Surface energy, work function and density of states near the Fermi level of films that contain zirconium

The table below lists the surface energy, work function and density of states near the Fermi level of 8 films that contain zirconium, and every value in it was calculated with PBEsol in the unnamed code.

```
crystal	crystal structure	film	surface energy (J/m²)	work function (eV)	DOS within 0.2 eV of the Fermi level (states/eV per atom)
ZrHfTa2NbC5(010)	Imm2	6.8 Å	1.71	3.5	0.22
ZrHfTiN3(11-20)	P3m1	7.8 Å	2.94	3.1	0.53
ZrO(10-10)	P-62m	7.6 Å	2.35	3.5	0.59
Zr2CN(10-10)	R-3m	5.6 Å	3.44	3.8	0.60
ZrRuAs(10-10)	P-62m	22.7 Å	2.31	3.7	0.64
ZrN(001)	rock salt	20.5 Å	1.61	2.3	0.35
CaZrCo4Si4(010)	C2/m	3.8 Å	2.26	4.3	1.08
Zr2Sb(100)	I4/mmm	6.1 Å	1.69	3.7	1.41
```

Reading down the column, we find that the density of states near the Fermi level is highest for Zr2Sb(100), at 1.41 states/eV per atom, and lowest for ZrHfTa2NbC5(010), at 0.22 states/eV per atom. The density of states near the Fermi level and the work function generally go up together here: where the density of states near the Fermi level is higher, the work function is usually larger too. We should not expect the rule to hold for every pair. For ZrHfTiN3(11-20) and ZrHfTa2NbC5(010), the density of states near the Fermi level values are 0.53 states/eV per atom and 0.22 states/eV per atom, so ZrHfTiN3(11-20) has the higher one, but the work function values are 3.1 eV and 3.5 eV, and the work function of ZrHfTiN3(11-20) is smaller.